This entry covers 15 crystals that contain lead. Their minimum direct gaps come from HSE06@PBE calculations run in GPAW. All calculations start from structures that had already been relaxed with PBE. Keep in mind that the mean atomic mass comes straight from the formula, not from the calculations.

| crystal | structure | mean atomic mass (u) | minimum direct gap (eV) |
|---|---|---|---|
| ZnPb2F6 | I4/mmm | 66 | 6.3 |
| CaAl4PbS8 | P422 | 44 | 4.3 |
| NbInPb2O6 | Amm2 | 72 | 3.9 |
| BaSrHfPbO6 | F-43m | 71 | 3.8 |
| PbZrO3 | I4/mcm | 69 | 3.3 |
| SnPb2O4 | P4_2/mbc | 85 | 3.2 |
| CsPbI2Cl | Pmmm | 126 | 3.1 |
| NbPb2AsO6 | Amm2 | 68 | 3.1 |
| CsPbCl3 | I4/mcm | 89 | 3.1 |
| Sr2HfPbO6 | P4/m | 66 | 3.0 |
| HfSi2PbN4O2 | P1 | 53 | 2.6 |
| Si5SnPbC5 | P3 | 44 | 2.2 |
| SnPbO2 | R3m | 89 | 2.0 |
| GePb2O6 | C2 | 65 | 1.4 |
| Pb5SeS4 | C2/m | 124 | 0.9 |

Knowing the minimum direct gap of a crystal in this table tells you little about its mean atomic mass. Looking at the minimum direct gap, Pb5SeS4 is at the low end of the table with 0.9 eV and ZnPb2F6 at the high end with 6.3 eV.